### Calculated electron affinity, ionisation energy and minimum direct gap of films with (11-20) faces

The table below gives the electron affinity, ionisation energy and minimum direct gap of 18 films with (11-20) faces. All values come from rSCAN calculations carried out in VASP. We take the crystal structures from relaxations carried out beforehand with r2SCAN.

| crystal | crystal structure | film | electron affinity (eV) | ionisation energy (eV) | minimum direct gap (eV) |
|---|---|---|---|---|---|
| NaYS2(11-20) | R-3m | 3.9 Å | 2.4 | 5.9 | 3.530 |
| Zn2BeS3(11-20) | P3m1 | 7.3 Å | 3.0 | 6.5 | 3.523 |
| Mg3Se2S(11-20) | P3m1 | 6.2 Å | 3.0 | 6.2 | 3.236 |
| AlBN2(11-20) | R3m | 8.5 Å | 2.3 | 5.3 | 3.023 |
| NaSbO3(11-20) | R-3 | 10.7 Å | 4.7 | 7.4 | 2.660 |
| GaAlN2(11-20) | P3m1 | 6.3 Å | 3.5 | 6.1 | 2.629 |
| CsLiS(11-20) | P6_3/mmc | 8.5 Å | 1.3 | 3.8 | 2.535 |
| GaInP2(11-20) | R3m | 4.0 Å | 3.7 | 5.8 | 2.356 |
| YTeCl(11-20) | P6_3mc | 8.5 Å | 3.5 | 5.6 | 2.242 |
| ScAlN2(11-20) | R3m | 8.2 Å | 2.2 | 4.4 | 2.197 |
| NaBiS2(11-20) | R-3m | 12.2 Å | 3.0 | 5.0 | 2.043 |
| InAlSb2(11-20) | P3m1 | 8.9 Å | 3.9 | 5.2 | 1.627 |
| AlGaInAs3(11-20) | P3m1 | 8.2 Å | 4.0 | 5.4 | 1.613 |
| B2PN(11-20) | R3m | 7.2 Å | 4.7 | 5.3 | 1.212 |
| HgCdTe2(11-20) | P3m1 | 11.5 Å | 4.2 | 5.4 | 1.211 |
| ZrSiC2(11-20) | R3m | 9.9 Å | 2.8 | 3.7 | 1.080 |
| SnPb4Te5(11-20) | R-3m | 9.1 Å | 3.9 | 4.9 | 1.075 |
| Ca2BrN(11-20) | R-3m | 5.5 Å | 2.2 | 3.0 | 0.893 |

The ionisation energy spans a range from 3.0 eV for Ca2BrN(11-20) to 7.4 eV for NaSbO3(11-20). A larger minimum direct gap tends to go with a higher ionisation energy in this table. One exception concerns CsLiS(11-20) and HgCdTe2(11-20): CsLiS(11-20) has the larger minimum direct gap, 2.535 eV compared with 1.211 eV, but its ionisation energy, 3.8 eV, is lower than the 5.4 eV of HgCdTe2(11-20). A comparison of NaYS2(11-20) with NaSbO3(11-20) gives one more exception. The minimum direct gap is larger for NaYS2(11-20) (3.530 eV) than for NaSbO3(11-20) (2.660 eV), but the ionisation energy is lower for NaYS2(11-20) (5.9 eV) than for NaSbO3(11-20) (7.4 eV). For the 3 crystals that contain sodium, the ionisation energy averages 6.1 eV. The remaining crystals average 5.1 eV.